# Results for crystals of two elements: density of states near the Fermi level and density

The table lists density of states near the Fermi level and density for 15 crystals of two elements. We compute all values with PBE+D3 in CP2K 2026.2.

```
crystal,structure,DOS within 0.2 eV of the Fermi level (states/eV per atom),density (g/cm³)
KAu2,P6/mmm,0.205,8.90
Au5Bi,R32,0.243,16.86
BaC2,P6/mmm,0.244,7.13
Ca2O,R-3m,0.262,2.48
LiZn,R-3m,0.318,4.32
LiCu,R-3m,0.327,4.97
Au4C3,R-3m,0.429,13.36
GeTe2,P4_2/nmc,0.458,5.70
LuSe,rock salt,0.470,9.59
InTe,rock salt,0.487,6.58
LaIn3,Cu3Au type,0.510,7.48
PbBi,WC type,0.547,10.95
Ba3N,P6_3/mcm,0.712,3.95
LuS,wurtzite,1.505,6.72
CsO2,I4/mmm,2.286,3.65
```

The density of states near the Fermi level spans from 0.205 states/eV per atom for KAu2 to 2.286 states/eV per atom for CsO2. For this set, knowing the density of states near the Fermi level tells us little about the density. A close match in density of states near the Fermi level (0.243 states/eV per atom for Au5Bi, 0.244 states/eV per atom for BaC2) goes with a clear difference in density (16.86 g/cm³ against 7.13 g/cm³).